Point defects in crystals that contain oxygen: distance to the site's neighbours and change in volume per atom

What follows is a table of 10 point defects in crystals that contain oxygen. The distance to the site's neighbours and change in volume per atom in it were calculated at the SevenNet-l3i5 level with SevenNet.

| crystal | crystal structure | defect | mean distance to neighbours (Å) | change in volume (%) |
|---|---|---|---|---|
| La2O3 | P-3m1 | 16.7% Si | 3.32 | 14.45 |
| AlGa2InO6 | R3 | Zn-doped, cell of 40 atoms | 2.18 | -0.82 |
| SiGeSn2O8 | Imm2 | 16.7% Bi | 2.18 | 2.24 |
| In2O3 | Ia-3 | N-doped, cell of 40 atoms | 2.17 | 0.46 |
| GdTaO4 | P2/c | Zr-doped, cell of 24 atoms | 2.14 | 1.07 |
| MgTa2O6 | P4_2/mnm | Cu-doped, cell of 36 atoms | 2.12 | -0.09 |
| SrTiO3 | cubic perovskite | 14.3% In | 2.11 | 3.26 |
| GeNi2O4 | spinel | Pb-doped, cell of 28 atoms | 2.09 | 4.52 |
| Sr2PdO3 | Immm | N-doped, cell of 30 atoms | 1.97 | 0.63 |
| RbKAl2Ge2O8 | P3 | 12.5% H | 1.89 | 5.61 |

In this table I can't see any clear relation between change in volume per atom and distance to the site's neighbours. Of all the entries, Zn-doped AlGa2InO6 has the smallest change in volume per atom (-0.82 %), while La2O3 with 16.7% Si has the largest (14.45 %).